## Films with (11-20) faces: mean nearest-neighbour distance and surface energy

For 10 films with (11-20) faces, the mean nearest-neighbour distance and surface energy below were calculated with MEAM in LAMMPS.

```
crystal	crystal structure	film	mean nearest-neighbour distance (Å)	surface energy (J/m²)
Li(11-20)	R-3m	4.6 Å	3.020	0.40
Ir(11-20)	hcp	6.9 Å	2.708	2.97
Al3Ni(11-20)	R-3m	4.3 Å	2.544	1.07
NiPt(11-20)	R-3m	5.4 Å	2.495	2.11
Ni2Pd(11-20)	CdI2 type	6.5 Å	2.471	1.72
CoCu(11-20)	WC type	7.5 Å	2.429	1.69
Fe5Ni(11-20)	R-3m	3.9 Å	2.392	1.44
Si3C(11-20)	P3m1	8.4 Å	2.020	1.88
AlN(11-20)	wurtzite	9.4 Å	1.877	1.78
Si5C3(11-20)	R3m	6.4 Å	1.813	1.71
```

Here the mean nearest-neighbour distance does not follow the surface energy in any clear pattern. The surface energy ranges from 0.40 J/m² for Li(11-20) to 2.97 J/m² for Ir(11-20).